Below are the shear modulus and longitudinal speed of sound of 13 crystals of space group P-6m2. Each value was computed with MACE-MPA-0 in MACE.

```
crystal     shear modulus (GPa)  longitudinal speed of sound (km/s)
In2CuGeO6                    37                                5.57
ZrWC2                       140                                6.64
PtRu5                       175                                6.36
Co6WMo                      135                                6.23
GdGaGe                       46                                4.19
Sc2ZnGeO6                    42                                6.43
TiTaSi2                      34                                4.67
Zr5Hf3N8                    147                                6.80
Na2CdSnO4                    22                                4.52
Mn3Fe3GeSn                   49                                4.29
Sc2AlGaO6                    89                                8.31
Ni4Te3Se                     26                                4.08
Ta3Nb5N8                    174                                7.74
```

There is a general tendency for the shear modulus to be higher where the longitudinal speed of sound is higher. The tendency does not hold for Sc2AlGaO6 and PtRu5. The longitudinal speed of sound of Sc2AlGaO6, 8.31 km/s, is higher than that of PtRu5, 6.36 km/s, but its shear modulus, 89 GPa, is lower than the 175 GPa of PtRu5. Compare PtRu5 and Sc2ZnGeO6. Their longitudinal speeds of sound, 6.36 km/s and 6.43 km/s, are close, while their shear moduli, 175 GPa and 42 GPa, differ markedly.